## Crystals that contain bromine: calculated band gap, density and volume per atom

The table lists the band gap, density and volume per atom of 12 crystals that contain bromine, calculated with PBEsol in VASP.

```
crystal	structure	band gap (eV)	density (g/cm³)	volume per atom (Å³)
RbKBr2	P4/mmm	4.23	3.12	37.861
La2Br3Cl3	P-3	3.55	4.63	27.994
Rb2SnBr2Cl4	I4/mmm	1.85	3.61	30.233
CdSbS2Br	C2/m	1.54	5.26	23.894
KPbBr3	cubic perovskite	1.43	4.01	40.300
HgPbAsBr	R3m	0.95	6.60	35.396
K2CrAgBr6	Fm-3m	0.54	4.17	28.592
Ag4BrCl3	P4/mmm	0.00	6.69	19.161
Cs2CdSnBr3Cl3	Pmmm	0.00	4.20	33.306
Cd4SbBr2N	I-4m2	0.00	6.59	23.463
K4PBr	R-3m	0.00	1.87	39.604
K2CuPbBr6	Fm-3m	0.00	4.37	31.442
```

- The volume per atom is largest for KPbBr3 (40.300 Å³) and smallest for Ag4BrCl3 (19.161 Å³).
- A larger volume per atom is, in most cases, accompanied by a lower density.
- HgPbAsBr departs from this trend. Its volume per atom is larger than that of K2CrAgBr6 (35.396 Å³ against 28.592 Å³), yet its density is higher (6.60 g/cm³ against 4.17 g/cm³).
- Despite occupying more volume per atom, HgPbAsBr has the higher density. Its atoms are heavier on average, at 140.7 u compared with 71.7 u for K2CrAgBr6.
- A further exception involves KPbBr3 and RbKBr2: KPbBr3 has the larger volume per atom (40.300 Å³ against 37.861 Å³ for RbKBr2), while its density (4.01 g/cm³) is higher than that of RbKBr2 (3.12 g/cm³).
- KPbBr3 is denser than RbKBr2 although its volume per atom is larger, because its mean atomic mass is higher (97.2 u against 71.1 u).
- The volume per atom of KPbBr3 (40.300 Å³) is close to that of K4PBr (39.604 Å³), whereas their density differs clearly, 4.01 g/cm³ compared with 1.87 g/cm³.
- For the 5 crystals that contain potassium, the mean volume per atom is 35.560 Å³. The remaining crystals average 27.635 Å³.